The band gap and longitudinal speed of sound given here for 7 crystals that contain aluminium are results of LDA calculations run in CP2K.

| crystal | structure | band gap (eV) | longitudinal speed of sound (km/s) |
|---|---|---|---|
| AlIn2SbAs2 | P3m1 | 0.000 | 4.22 |
| La3Al | Cu3Au type | 0.000 | 3.45 |
| AlGaIn2Bi2As2 | Pmm2 | 0.000 | 3.67 |
| AlGaInAs3 | P3m1 | 0.164 | 4.84 |
| Al2GaSbP2 | P3m1 | 0.177 | 5.94 |
| Al2InSb2As | Cm | 0.650 | 4.51 |
| Al2InAsP2 | P3m1 | 0.668 | 5.87 |

Most crystals with a larger band gap also show a higher longitudinal speed of sound. Al2InSb2As has a larger band gap than AlGaInAs3, 0.650 eV against 0.164 eV. Its longitudinal speed of sound is nevertheless lower, 4.51 km/s against 4.84 km/s. LDA usually gives band gaps that are smaller than the measured values.